## Transverse speed of sound, minimum direct gap and volume per atom of crystals with the rock-salt structure

This table summarises the transverse speed of sound, minimum direct gap and volume per atom of 13 crystals with the rock-salt structure. The values are not measured but were calculated with rSCAN in GPAW.

| crystal | transverse speed of sound (km/s) | minimum direct gap (eV) | volume per atom (Å³) |
|---|---|---|---|
| AlN | 7.63 | 6.5 | 8.23 |
| InN | 3.58 | 1.3 | 12.56 |
| BaO | 2.58 | 2.4 | 21.52 |
| BaS | 2.50 | 2.6 | 33.30 |
| BaSe | 2.18 | 2.5 | 36.92 |
| PbSe | 1.92 | 0.6 | 29.43 |
| BaTe | 1.91 | 2.3 | 44.29 |
| PbTe | 1.82 | 1.0 | 34.85 |
| RbBr | 1.47 | 4.8 | 41.35 |
| RbI | 1.26 | 4.4 | 50.67 |
| TlCl | 1.06 | 2.6 | 32.90 |
| TlBr | 1.01 | 2.4 | 37.04 |
| TlI | 1.01 | 2.4 | 43.60 |

A regular decrease in the transverse speed of sound is seen when a single element is replaced by heavier members of its group: BaO 2.58 km/s, BaS 2.50 km/s, BaSe 2.18 km/s, BaTe 1.91 km/s. As a rule, though with some exceptions, the crystals with a larger volume per atom are those with a lower transverse speed of sound. BaTe departs from this tendency. Its volume per atom is larger than that of TlCl (44.29 Å³ against 32.90 Å³), yet its transverse speed of sound is higher (1.91 km/s against 1.06 km/s). Another such case is that of RbI and TlBr. The volume per atom of RbI, 50.67 Å³, is larger than that of TlBr, 37.04 Å³, whereas the transverse speed of sound of RbI (1.26 km/s) is higher than that of TlBr (1.01 km/s). The 3 crystals that contain thallium have a mean transverse speed of sound of 1.03 km/s, compared with 2.69 km/s for the remainder.